Log entry: change in volume per atom and distance to the site's neighbours of point defects in crystals that contain strontium

Here are change in volume per atom and distance to the site's neighbours for 18 point defects in crystals that contain strontium. All values come from MACE-MPA-0 calculations run in MACE 0.3.16.

```
crystal         crystal structure                      defect  change in volume (%)  mean distance to neighbours (Å)
Sr2CuO4                    I4/mmm   N-doped, cell of 35 atoms                 0.511                           1.8320
SrMn2O4                    I4_1/a  Ni-doped, cell of 28 atoms                -0.736                           1.8813
Ba3Na2SrLi2H12              P-4m2  Mg-doped, cell of 40 atoms                 1.355                           1.9137
Sr3V2O8                      R-3m  Hf-doped, cell of 26 atoms                 3.570                           1.9309
BaSrNb2O6                   Fm-3m   H-doped, cell of 30 atoms                -0.734                           1.9718
Ba2SrTi3O9                   Amm2                     11.1% N                 0.743                           2.0161
SrB4S7                     Pmn2_1                    3.57% As                 1.036                           2.0414
SrHfO3           cubic perovskite  Bi-doped, cell of 40 atoms                 1.763                           2.1449
Sr2RuSnO6                    I4/m  Pb-doped, cell of 40 atoms                 2.167                           2.2318
Sr4Sb2O                    I4/mmm                      25% Bi                -2.480                           2.4434
SrCu2As2                    P-3m1                       25% S                -2.383                           2.4735
SrGa2As2                     P2/m                    12.5% Zn                 0.436                           2.5162
SrSiO3           cubic perovskite   K-doped, cell of 40 atoms                 0.042                           2.6399
SrFeO3           cubic perovskite                      25% La                 0.323                           2.7291
SrF2                     fluorite   S-doped, cell of 24 atoms                 6.037                           2.7561
SrHfP2                       R-3m  Eu-doped, cell of 28 atoms                -0.726                           2.9672
SrAg4Sb2                     R-3m                    6.25% Cd                 0.906                           3.2283
Sr2Si                        Pnma                     12.5% P                -0.390                           3.3902
```

S-doped SrF2 comes out with the largest change in volume per atom, 6.037 %. The smallest change in volume per atom belongs to Sr4Sb2O with 25% Bi, at -2.480 %. We see no clear connection between change in volume per atom and distance to the site's neighbours for these crystals. With change in volume per atom values of -0.734 % and -0.726 %, H-doped BaSrNb2O6 and Eu-doped SrHfP2 are almost level, yet their distances to the site's neighbours differ clearly (1.9718 Å against 2.9672 Å).